Crystals that contain tin: minimum optical phonon frequency and volume per atom

The table below lists the minimum optical phonon frequency and volume per atom of 8 crystals that contain tin, calculated with PBE in CP2K.

```
crystal    structure  min. optical phonon at Γ (cm⁻¹)  volume per atom (Å³)
InCuSn2P4        I-4                             81.7                24.410
ZrSnO4          Cmmm                             80.5                13.097
GeSn2C         P-4m2                             74.4                22.938
PtSn       NiAs type                             69.7                21.240
SnSe2          I-42d                             34.5                34.536
ZnSnTeSe         R3m                             24.0                29.384
Sn3PbS4         R-3m                            -46.5                25.812
WSnO5             Pm                           -115.9                13.822
```

The volume per atom ranges from 13.097 Å³ for ZrSnO4 to 34.536 Å³ for SnSe2. Comparing the columns for minimum optical phonon frequency and volume per atom reveals no consistent trend. The crystals InCuSn2P4 and ZrSnO4 have nearly the same minimum optical phonon frequency (81.7 cm⁻¹ and 80.5 cm⁻¹) but clearly different values of volume per atom (24.410 Å³ and 13.097 Å³). In the phonon table above, a negative frequency denotes an imaginary mode, which indicates that the structure is not stable in this form.